# Table of volume per atom and band gap for crystals of space group P3m1 that contain oxygen

For 15 crystals of space group P3m1 that contain oxygen the calculated volume per atom and band gap are given below. The calculations used PBE and were run in GPAW.

\begin{tabular}{lrr}
\hline
crystal & volume per atom (Å³) & band gap (eV) \\
\hline
LuScO3 & 12.2 & 3.56 \\
Ti3SnO8 & 25.9 & 3.49 \\
Ti3CO8 & 20.2 & 2.69 \\
La2YAlO6 & 14.4 & 2.51 \\
SrTiO3 & 12.8 & 2.03 \\
CaMgZnO3 & 14.1 & 1.82 \\
Mg2CdO3 & 13.7 & 1.06 \\
SrSnO3 & 14.2 & 0.39 \\
Zn2Cd3SnO6 & 15.7 & 0.00 \\
NaNbO2 & 11.6 & 0.00 \\
LaTiO3 & 13.5 & 0.00 \\
ZrHfTaO6 & 10.9 & 0.00 \\
Zn2HgO3 & 14.0 & 0.00 \\
SrPbO3 & 15.4 & 0.00 \\
Mn2TeO & 19.2 & 0.00 \\
\hline
\end{tabular}

Knowing the band gap of a crystal here says little about its volume per atom. The 4 crystals that contain titanium have a mean band gap of 2.05 eV, the others one of 0.85 eV.